Calculated mean nearest-neighbour distance and formation energy of crystals that contain gold

Calculations with LDA, run in VASP, supplied the mean nearest-neighbour distance and formation energy of the 10 crystals that contain gold collected in the table below. The mean atomic mass shown alongside follows from the formula alone and is not a calculated result.

| crystal | structure | mean nearest-neighbour distance (Å) | formation energy (eV/atom) | mean atomic mass (u) |
|---|---|---|---|---|
| AuPt | CsCl type | 2.736 | 0.1239 | 196.0 |
| AgAu2Pt | P-6m2 | 2.799 | -0.0020 | 174.2 |
| NiAu2Pt | P-6m2 | 2.657 | 0.1237 | 161.9 |
| In3Au | Pmm2 | 3.089 | -0.0182 | 135.4 |
| AuPdSn2 | P-3m1 | 2.733 | -0.4007 | 135.2 |
| NiAuSn4 | P4/mmm | 2.724 | -0.1704 | 121.8 |
| Al3Ga3Au2Ir2 | Pm | 2.509 | -0.5155 | 106.8 |
| Cu4AgAuSn4 | Pm | 2.597 | 0.0184 | 103.4 |
| Cu5AuSn6 | P-3m1 | 2.579 | -0.1066 | 102.2 |
| MnAu3B2C2 | P-6m2 | 2.012 | 1.0030 | 86.4 |

The largest mean nearest-neighbour distance in the table belongs to In3Au, at 3.089 Å, while MnAu3B2C2 sits at the other end with 2.012 Å. There is a general trend linking the two properties. Crystals whose mean nearest-neighbour distance is larger mostly have a mean atomic mass that is higher too. The comparison between In3Au and AuPt breaks the pattern. The mean nearest-neighbour distance is 3.089 Å for In3Au and 2.736 Å for AuPt, but the mean atomic mass of In3Au, 135.4 u, is lower than the 196.0 u found for AuPt. A second exception involves AuPdSn2 and NiAu2Pt: AuPdSn2 has the larger mean nearest-neighbour distance, 2.733 Å against 2.657 Å, yet its mean atomic mass is lower, at 135.2 u compared with 161.9 u for NiAu2Pt. Although AuPt and AuPdSn2 share almost the same mean nearest-neighbour distance, namely 2.736 Å and 2.733 Å, they differ markedly in mean atomic mass, with 196.0 u and 135.2 u.